**Crystals of space group P2/m that contain silver: maximum zone-centre phonon frequency without LO shift, Young's modulus and bulk modulus**

We calculated the maximum zone-centre phonon frequency without LO shift, Young's modulus and bulk modulus of 15 crystals of space group P2/m that contain silver with PET-OMat-S. The runs were done in UPET. The table shows the results.

```
crystal       max. phonon at Γ, no LO shift (cm⁻¹)  Young's modulus (GPa)  bulk modulus (GPa)
InAgAu2Sn4                                   159.4                  19.14                48.7
NiAgSe2S2                                    436.6                  42.26                72.1
AgAu3Sn4                                     177.3                  51.85                68.9
Al5Ag                                        301.0                  55.69                81.0
Ag2Au3Pd2Si3                                 377.1                  63.51               113.8
LiV2AgO4                                     639.7                  69.25               121.0
AlCo2Ag3                                     298.8                  89.33               107.3
TiTaAg2                                      187.7                  93.89               124.2
CoCu2Ag                                      252.3                 126.52               130.8
Fe3Ag4Pd3Pt2                                 204.0                 131.02               139.1
Al3Ni2Ag                                     335.1                 134.84               127.6
Co2CuAg                                      271.0                 147.65               146.0
Co2AgPd                                      256.2                 152.89               147.1
Al3Co2Ag                                     350.9                 154.52               131.9
AgW3                                         200.9                 183.42               228.4
```

The bulk modulus and the Young's modulus tend to rise together. A higher bulk modulus mostly goes with a higher Young's modulus. Compare Co2CuAg and Al3Co2Ag. Co2CuAg has a higher bulk modulus, 146.0 GPa against 131.9 GPa. Yet its Young's modulus is lower, 147.65 GPa against 154.52 GPa. The Young's modulus ranges from 19.14 GPa for InAgAu2Sn4 to 183.42 GPa for AgW3. Among the crystals, 3 contain gold. On average, their Young's modulus is 44.83 GPa. The remaining crystals average 115.11 GPa.